Calculated band gaps for crystals of space group Imm2 that contain phosphorus

Below are 6 crystals of space group Imm2 that contain phosphorus. We calculated their band gaps with revPBE, using GPAW. We did not relax the structures with the same method. The relaxation was done before, with PBEsol. The mean atomic mass does not come from the calculations. You can get it from the formula alone.

<table>
<tr><th>crystal</th><th>mean atomic mass (u)</th><th>band gap (eV)</th></tr>
<tr><td>Al3As2P</td><td>43.6</td><td>1.48</td></tr>
<tr><td>Ga2InP3</td><td>57.9</td><td>1.42</td></tr>
<tr><td>AlGa2SbP2</td><td>58.4</td><td>0.86</td></tr>
<tr><td>Ga3As2P</td><td>65.0</td><td>1.06</td></tr>
<tr><td>GaIn2AsP2</td><td>72.7</td><td>0.52</td></tr>
<tr><td>TaNbP2</td><td>84.0</td><td>0.00</td></tr>
</table>

As a rule, a higher mean atomic mass comes with a smaller band gap. There may be exceptions. Not all crystals follow it. Ga3As2P has a higher mean atomic mass than AlGa2SbP2, 65.0 u versus 58.4 u. Its band gap, however, is larger: 1.06 eV versus 0.86 eV. TaNbP2 has the smallest band gap of all entries. Al3As2P has the largest band gap.